The following table gives calculated values for 6 crystals of space group P4/mmm that contain oxygen: the Poisson's ratio, shear modulus, elastic constant C13 and elastic constant C12, obtained with LDA in GPAW.

| crystal | Poisson's ratio | shear modulus (GPa) | C13 (GPa) | C12 (GPa) |
|---|---|---|---|---|
| Ca2ZrPbO6 | 0.31 | 72.06 | 80.5 | 151.58 |
| Sr2ZrPbO6 | 0.28 | 81.17 | 80.9 | 135.10 |
| Ba2ZrPbO6 | 0.26 | 87.74 | 84.7 | 113.52 |
| CaTaNO2 | 0.26 | 127.34 | 98.5 | 89.08 |
| BaTaNO2 | 0.23 | 140.54 | 105.2 | 116.19 |
| TaPbNO2 | 0.28 | 118.22 | 121.0 | 121.81 |

With 0.31, the Poisson's ratio of Ca2ZrPbO6 is the highest in the table. The Poisson's ratio of BaTaNO2, 0.23, is the lowest. The Poisson's ratio mostly runs against the shear modulus: crystals with a higher shear modulus generally show a lower Poisson's ratio. Not every pair follows the tendency. TaPbNO2 has the higher shear modulus (118.22 GPa, compared with 87.74 GPa for Ba2ZrPbO6), yet its Poisson's ratio is higher (0.28, compared with 0.26). Not all of these crystals are known to exist outside of calculations, and results of this kind do not decide whether they can be made.